# Computed density, mean nearest-neighbour distance, Young's modulus and bulk modulus for crystals of space group C2/m

Using PET-OMat-S in UPET, we calculated the density, mean nearest-neighbour distance, Young's modulus and bulk modulus of 8 crystals of space group C2/m, and the results are collected in the table below.

```
crystal    density (g/cm³)  mean nearest-neighbour distance (Å)  Young's modulus (GPa)  bulk modulus (GPa)
TiMo6                9.373                                 2.71                    233              226.66
Zr4Fe3Mo5            8.378                                 2.71                    123              154.80
Zn2Cu5               8.534                                 2.56                    107              124.14
ZrHf4TiN6           11.323                                 2.23                    344              247.06
Na2HfCoO4            6.116                                 2.18                    151              100.78
TaNbVC3              9.433                                 2.17                    450              289.94
Ba3MoO6              5.731                                 2.17                     54               89.00
Ta3V2CrC6           10.470                                 2.14                    430              262.22
```

Where the bulk modulus is higher, the Young's modulus is usually higher as well. One pair that breaks the pattern is Zr4Fe3Mo5 and Na2HfCoO4. Although Zr4Fe3Mo5 has a higher bulk modulus (154.80 GPa, compared with 100.78 GPa for Na2HfCoO4), its Young's modulus is lower (123 GPa, compared with 151 GPa). The Young's modulus spans the range from 54 GPa for Ba3MoO6 to 450 GPa for TaNbVC3.